This table holds calculated entropy at 298 K and minimum optical phonon frequency for 10 crystals of two elements. The method was PET-OMAD-S, and the program was UPET.

```
crystal              entropy at 298 K (J/(K·mol of atoms))  min. optical phonon at Γ (cm⁻¹)
GeO2 (I-42d)                                         19.63                           153.14
TiO2 (C2/m)                                          17.34                           115.22
AlAg (I4_1/amd)                                      36.28                           109.13
Ga2O3 (C2/m)                                         18.19                           104.16
SrSi (Cmcm)                                          34.34                           103.82
LaZn5 (P6/mmm)                                       40.50                            78.55
YRh2 (cubic Laves)                                   36.46                            63.08
Cu2Pt (cubic Laves)                                  36.68                            58.96
CaPd2 (cubic Laves)                                  37.75                            53.80
Na3Sb (P6_3/mmc)                                     42.47                            45.59
```

Where the entropy at 298 K is higher, the minimum optical phonon frequency is mostly lower. The tendency fails for LaZn5 and Cu2Pt: entropy at 298 K 40.50 J/(K·mol of atoms) against 36.68 J/(K·mol of atoms), minimum optical phonon frequency 78.55 cm⁻¹ against 58.96 cm⁻¹. The crystal with the higher entropy at 298 K, LaZn5, has the higher minimum optical phonon frequency. Averaged over the 3 crystals that contain oxygen, the minimum optical phonon frequency is 124.17 cm⁻¹, against 73.28 cm⁻¹ for the rest.